**Computed cohesive energies of crystals of two elements**

Calculated values of cohesive energies follow for 11 crystals of two elements. Method: PBE+D3(BJ). Program: the unnamed code. Mean atomic mass comes from the chemical formula, not from the calculations.

```json
[
  {"crystal": "BaF2 (P6_3/mmc)", "mean atomic mass (u)": 58, "cohesive energy (eV/atom)": 5.31},
  {"crystal": "Mo2N (I4_1/amd)", "mean atomic mass (u)": 69, "cohesive energy (eV/atom)": 6.79},
  {"crystal": "HfO2 (Pca2_1)", "mean atomic mass (u)": 70, "cohesive energy (eV/atom)": 7.88},
  {"crystal": "CdS (Fm-3m)", "mean atomic mass (u)": 72, "cohesive energy (eV/atom)": 2.81},
  {"crystal": "SnCl (P6_3mc)", "mean atomic mass (u)": 77, "cohesive energy (eV/atom)": 3.13},
  {"crystal": "CdSe (Fm-3m)", "mean atomic mass (u)": 96, "cohesive energy (eV/atom)": 2.57},
  {"crystal": "TaN (Fm-3m)", "mean atomic mass (u)": 97, "cohesive energy (eV/atom)": 8.01},
  {"crystal": "HgF (I4/mmm)", "mean atomic mass (u)": 110, "cohesive energy (eV/atom)": 2.06},
  {"crystal": "TaSe2 (P-3m1)", "mean atomic mass (u)": 113, "cohesive energy (eV/atom)": 5.70},
  {"crystal": "Hf2Si (I4/mcm)", "mean atomic mass (u)": 128, "cohesive energy (eV/atom)": 7.01},
  {"crystal": "ZrAu2 (I4/mmm)", "mean atomic mass (u)": 162, "cohesive energy (eV/atom)": 5.33}
]
```

The cohesive energy of TaN is the highest in the set (8.01 eV/atom). The cohesive energy of HgF is the lowest (2.06 eV/atom). No clear link between the cohesive energy and the mean atomic mass appears in these results. BaF2 and ZrAu2 have nearly the same cohesive energy (5.31 eV/atom and 5.33 eV/atom). Their mean atomic mass differs clearly: 58 u against 162 u.